### Crystals of three elements and their calculated formation energies

Gathered in the table are 10 crystals of three elements, together with their formation energies as calculated with VASP 6.6.1 using RPA@r2SCAN. All crystals were first relaxed at the HSE06 level, and these structures were then used throughout. Only the mean atomic mass is independent of the calculations, being determined by the formula alone.

\begin{tabular}{lrr}
\hline
crystal & mean atomic mass (u) & formation energy (eV/atom) \\
\hline
CaTiO3 (I4/mcm) & 27.2 & -3.358 \\
Sr2SiO4 (I4/mmm) & 38.2 & -3.130 \\
SrSiO3 (cubic perovskite) & 32.7 & -3.063 \\
Ti3SnO8 (C222) & 32.5 & -2.830 \\
KNbO3 (cubic perovskite) & 36.0 & -2.681 \\
InPF6 (R-3) & 32.5 & -2.520 \\
AlBiO3 (R-3c) & 56.8 & -2.295 \\
InSbF6 (R-3) & 43.8 & -2.290 \\
AlAgO2 (P6\_3/mmc) & 41.7 & -2.218 \\
BaNiO2 (Cmcm) & 57.0 & -2.041 \\
\hline
\end{tabular}

In most of these crystals a higher mean atomic mass is matched by a higher formation energy, although this holds as a tendency rather than a rule. A counterexample is provided by Sr2SiO4, whose mean atomic mass is higher than that of InPF6 (38.2 u against 32.5 u) while its formation energy is lower (-3.130 eV/atom against -2.520 eV/atom). CaTiO3 has the lowest formation energy in the table, -3.358 eV/atom, whereas that of BaNiO2, -2.041 eV/atom, is the highest.